# Calculated substitution energy and change in volume per atom of tantalum-doped crystals

For 8 tantalum-doped crystals I computed the substitution energy and change in volume per atom with r2SCAN in VASP. The table gives the results.

| crystal | crystal structure | defect | substitution energy (eV) | change in volume (%) |
|---|---|---|---|---|
| LuH2 | fluorite | Ta-doped, cell of 24 atoms | 2.2 | -4.776 |
| HfB2 | P6/mmm | Ta-doped, cell of 24 atoms | 1.1 | -1.100 |
| TiSi2 | Cmcm | Ta-doped, cell of 30 atoms | 0.7 | 0.322 |
| Nb3S4 | P6_3/m | Ta-doped, cell of 28 atoms | 0.4 | -0.094 |
| V3B2 | P4/mbm | Ta-doped, cell of 30 atoms | 0.4 | 1.788 |
| ZrTi2 | P-6m2 | Ta-doped, cell of 36 atoms | 0.2 | -0.675 |
| YNbO4 | C2/c | Ta-doped, cell of 24 atoms | -0.4 | -0.072 |
| Bi2SeO2 | I4/mmm | Ta-doped, cell of 25 atoms | -2.5 | 4.670 |

Of all entries, Ta-doped Bi2SeO2 shows the largest change in volume per atom, at 4.670 %, while the smallest change in volume per atom belongs to Ta-doped LuH2, at -4.776 %. Crystals with a higher substitution energy mostly have a smaller change in volume per atom. Compared with Ta-doped ZrTi2, Ta-doped TiSi2 has a higher substitution energy (0.7 eV against 0.2 eV) and still a change in volume per atom that is larger (0.322 % against -0.675 %).